This table gives the mean nearest-neighbour distance, elastic constant C44, Debye temperature and elastic constant C13 of 10 crystals that contain vanadium as calculated with PET-OMat-S in UPET.

| crystal | mean nearest-neighbour distance (Å) | C44 (GPa) | elastic Debye temperature (K) | C13 (GPa) |
|---|---|---|---|---|
| VCrN2 (P6_3/mmc) | 2.045 | 244.5 | 992.2 | 158.67 |
| VCr4N5 (R-3m) | 2.046 | 148.3 | 713.9 | 166.26 |
| TiNbVN3 (P3m1) | 2.134 | 162.2 | 671.8 | 215.33 |
| TaVC2 (P4/mmm) | 2.168 | 157.7 | 651.6 | 136.13 |
| TaV2SiC2 (P3m1) | 2.165 | 170.8 | 597.5 | 156.79 |
| NbVN (P3m1) | 2.071 | 64.5 | 509.0 | 156.09 |
| K3VBi2O9 (P4/mmm) | 2.196 | 55.1 | 467.8 | 1.72 |
| VMoAs2 (P3m1) | 2.524 | 153.4 | 461.5 | 132.68 |
| VSbC2 (P6_3mc) | 2.032 | 27.0 | 356.4 | 66.93 |
| V2Al3As3 (R32) | 2.573 | 50.7 | 325.7 | 65.69 |

In the Debye temperature column, the top value is found for VCrN2 and the bottom value for V2Al3As3, 992.2 K and 325.7 K respectively. The Debye temperature and the elastic constant C13 move mostly in the same direction: a higher Debye temperature usually goes with a higher elastic constant C13.

VCrN2 and TiNbVN3 go against this tendency: VCrN2 has the higher Debye temperature (992.2 K against 671.8 K), yet its elastic constant C13 is lower, 158.67 GPa against 215.33 GPa. The comparison of K3VBi2O9 with VSbC2 shows yet another exception of the same kind. With 467.8 K, K3VBi2O9 has the higher Debye temperature (against 356.4 K for VSbC2), and still its elastic constant C13, 1.72 GPa, is lower than the 66.93 GPa obtained for VSbC2.